Crystals that contain zinc: band gap and formation energy

For 9 crystals that contain zinc, band gap and formation energy were computed. The method was LDA, and the program was SIESTA 5.4.2. The table shows the results. The mean atomic mass follows directly from the formula. It was not calculated.

```
crystal             band gap (eV)  formation energy (eV/atom)  mean atomic mass (u)
ZnHg2TeSe2 (Immm)             0.0                       −0.22                 125.4
Zn5HgTe6 (P3m1)               0.7                       −0.22                 107.8
ZnHgS2 (P-6m2)                0.0                       −0.42                  82.5
CsZn4AsP2 (P4/mmm)            0.3                       −0.27                  66.4
K2Zn3TeN2 (P6/mmm)            0.8                       −0.32                  53.7
Zn2Al5Cu3 (Cm)                0.0                       −0.09                  45.6
Mg2Zn5CdO8 (Cm)               1.0                       −2.00                  38.5
MgZn3O4 (Amm2)                1.5                       −2.04                  35.6
Mg3Zn (P6_3/mmc)              0.0                       −0.03                  34.6
```

Mg3Zn has the highest formation energy in the table, −0.03 eV/atom. The lowest formation energy belongs to MgZn3O4, with −2.04 eV/atom. Sorted by band gap, the crystals show a mostly falling formation energy. A crystal with a larger band gap usually has a lower formation energy.

Zn5HgTe6 and ZnHgS2 break the trend. The band gap is larger for Zn5HgTe6 (0.7 eV) than for ZnHgS2 (0.0 eV). The formation energy is higher for Zn5HgTe6 (−0.22 eV/atom) than for ZnHgS2 (−0.42 eV/atom). Of the crystals in the table, 3 contain magnesium. Mean formation energy of this group: −1.36 eV/atom. Mean formation energy of the others: −0.26 eV/atom. These calculations do not show whether all of these crystals can be made. Some exist only on paper.